For 11 crystals that contain aluminium, the elastic constant C13 and minimum direct gap were calculated at the PBEsol level using VASP. The results are collected in the following table.

| crystal | structure | C13 (GPa) | minimum direct gap (eV) |
|---|---|---|---|
| LaSc2AlO6 | R3 | 105 | 4.28 |
| ScAl2InN4 | P-42m | 141 | 2.60 |
| ScAl2N3 | I-4m2 | 149 | 2.36 |
| AlGaCu2O4 | P-3m1 | 102 | 2.12 |
| Al2Ga3InN6 | R3 | 97 | 1.98 |
| Y2AlN3 | P-3m1 | 96 | 1.37 |
| Sc4AlN5 | I4/m | 118 | 1.05 |
| AlCdAsSe | R3m | 39 | 1.03 |
| LuAlN2 | P4/mmm | 108 | 0.90 |
| AlGaSbAs | R3m | 31 | 0.38 |
| AlIn4As2P3 | R3m | 37 | 0.35 |

As a rule, though not without exception, a crystal with a higher elastic constant C13 also has a larger minimum direct gap. Compare Sc4AlN5 and AlGaCu2O4: the elastic constant C13 is 118 GPa for Sc4AlN5 and 102 GPa for AlGaCu2O4, so Sc4AlN5 has the higher elastic constant C13. Its minimum direct gap, however, is smaller: 1.05 eV against 2.12 eV. The tendency fails for LuAlN2 and Al2Ga3InN6 too. Although the elastic constant C13 of LuAlN2, 108 GPa, is higher than that of Al2Ga3InN6, 97 GPa, the minimum direct gap of LuAlN2, 0.90 eV, is smaller than that of Al2Ga3InN6, 1.98 eV. At one end of the elastic constant C13 range stands ScAl2N3 with 149 GPa. At the other end stands AlGaSbAs with 31 GPa.